## Phonon-limited resistivity at 300 K and density of crystals that contain scandium

For 7 crystals that contain scandium, the table gives the phonon-limited resistivity at 300 K and density as calculated in the unnamed plane-wave code at the PBEsol level.

| crystal | structure | resistivity from phonons at 300 K (μΩ cm) | density (g/cm³) |
|---|---|---|---|
| ScAl | CsCl type | 15.8 | 3.192 |
| ScSi2 | Cmcm | 14.5 | 3.457 |
| ScP | rock salt | 12.3 | 3.485 |
| Sc3In | Cu3Au type | 73.8 | 4.671 |
| ScTe | NiAs type | 47.9 | 5.836 |
| MgScAg2 | Heusler | 14.0 | 6.423 |
| ScRh3B | Pm-3m | 24.7 | 8.973 |

The phonon-limited resistivity at 300 K does not follow the density in any clear way here. Of all entries, ScRh3B has the highest density (8.973 g/cm³) and ScAl the lowest density (3.192 g/cm³).